### Minimum direct gaps of crystals of space group R3m

Calculations with PBE in VASP gave minimum direct gaps for 14 crystals of space group R3m. The results are listed below. The mean atomic mass is not a calculated result. It follows from the formula.

| crystal | minimum direct gap (eV) | mean atomic mass (u) |
|---|---|---|
| GaCuS2 | 0.3 | 49.3 |
| AlGa3InN5 | 0.8 | 42.1 |
| MgZn3CdSe5 | 0.9 | 72.8 |
| Al2GaInN4 | 0.9 | 36.8 |
| Ti2Pt2SiGe | 1.2 | 97.8 |
| Mg2Zn2Te3Se | 1.2 | 80.1 |
| Cs2GaTlI3F3 | 1.3 | 97.8 |
| TiSiC2 | 1.4 | 25.0 |
| ZnBeTeSe | 1.4 | 70.2 |
| BaPbTeSe | 1.6 | 137.8 |
| ZnBe3Te2S2 | 1.7 | 51.5 |
| BaPbSeS | 1.7 | 113.9 |
| NaYTeSe | 2.2 | 79.6 |
| Ga3PO7 | 3.1 | 32.0 |

Ga3PO7 has the largest minimum direct gap in the table, 3.1 eV. The smallest minimum direct gap belongs to GaCuS2, with 0.3 eV. The minimum direct gap and the mean atomic mass show no clear relation in this table.